# Ionisation energy, electron affinity, band gap and mean nearest-neighbour distance computed for films with (100) faces

This table lists the ionisation energy, electron affinity, band gap and mean nearest-neighbour distance of 8 films with (100) faces, calculated with HSE06 in the unnamed plane-wave code.

```
crystal,crystal structure,film,ionisation energy (eV),electron affinity (eV),band gap (eV),mean nearest-neighbour distance (Å)
ZnP2(100),Pna2_1,18.4 Å,5.380,3.24,2.14,2.2350
Cu2SiS3(100),Cmc2_1,16.2 Å,5.868,3.17,2.70,2.1666
ScZrTaO6(100),P4_2nm,7.2 Å,8.692,3.64,5.05,1.9507
Mg2AlAgS4(100),I-42m,5.7 Å,6.772,4.21,2.56,2.2787
TeO2(100),P4_12_12,12.1 Å,6.427,2.30,4.13,1.8548
Ga2O3(100),Pbcn,7.4 Å,7.466,3.29,4.18,1.8852
Ba2ZrO4(100),I4/mmm,4.2 Å,4.692,0.86,3.83,2.1808
Sn2Te5(100),C2/m,17.5 Å,4.947,3.71,1.24,2.8420
```

As a tendency, the band gap is smaller for crystals whose mean nearest-neighbour distance is larger. The tendency does not hold for ScZrTaO6(100) and TeO2(100). Although the mean nearest-neighbour distance of ScZrTaO6(100) is larger (1.9507 Å compared with 1.8548 Å), its band gap, 5.05 eV, is larger than that of TeO2(100), 4.13 eV. Within the table, the band gap is largest for ScZrTaO6(100), at 5.05 eV, and smallest for Sn2Te5(100), at 1.24 eV. The 4 crystals that contain oxygen have a mean band gap of 4.30 eV, compared with 2.16 eV for the others.